### Results for point defects in crystals that contain selenium: distance to the site's neighbours and substitution energy

This table holds distance to the site's neighbours and substitution energy of 16 point defects in crystals that contain selenium, each computed with r2SCAN+rVV10 using the unnamed code.

```
crystal,crystal structure,defect,mean distance to neighbours (Å),substitution energy (eV)
Bi3Se4,R-3m,"Br-doped, cell of 28 atoms",3.179,0.296
Ge2Sb4Te7Se,Cm,"Sn-doped, cell of 28 atoms",3.072,-0.339
HfCu2Se3,C2/m,"I-doped, cell of 24 atoms",2.937,1.646
HgSe,P3_221,"Sn-doped, cell of 24 atoms",2.869,0.038
GaCuSe2,I-42d,"Te-doped, cell of 32 atoms",2.828,3.308
SnSb2Te2Se2,R3m,"In-doped, cell of 28 atoms",2.750,-0.132
PdSe2,Pa-3,"Bi-doped, cell of 24 atoms",2.704,-0.154
Al4SeC2S,I-4,"Sb-doped, cell of 64 atoms",2.577,3.870
MgSe,zinc blende,"Mn-doped, cell of 54 atoms",2.543,1.094
Mo4Te4Se3S,P3m1,"As-doped, cell of 36 atoms",2.541,0.579
Cu3PSe4,Pmn2_1,"Sn-doped, cell of 32 atoms",2.538,-0.830
SnSe2,CdI2 type,"B-doped, cell of 27 atoms",2.532,2.732
WMo2Te4Se2,P3m1,"P-doped, cell of 63 atoms",2.372,0.513
Mo2TeSeS2,P3m1,"N-doped, cell of 36 atoms",1.988,1.362
Bi2SeO2,I4/mmm,"Ta-doped, cell of 25 atoms",1.940,-2.188
Ag3SeNO3,R3c,"Sb-doped, cell of 32 atoms",1.917,-0.789
```

Across these entries the substitution energy and the distance to the site's neighbours vary without a clear pattern between them. The distance to the site's neighbours spans 1.917 Å (Sb-doped Ag3SeNO3) to 3.179 Å (Br-doped Bi3Se4).

For each defect: neutral charge, atoms added or removed via the pure elements.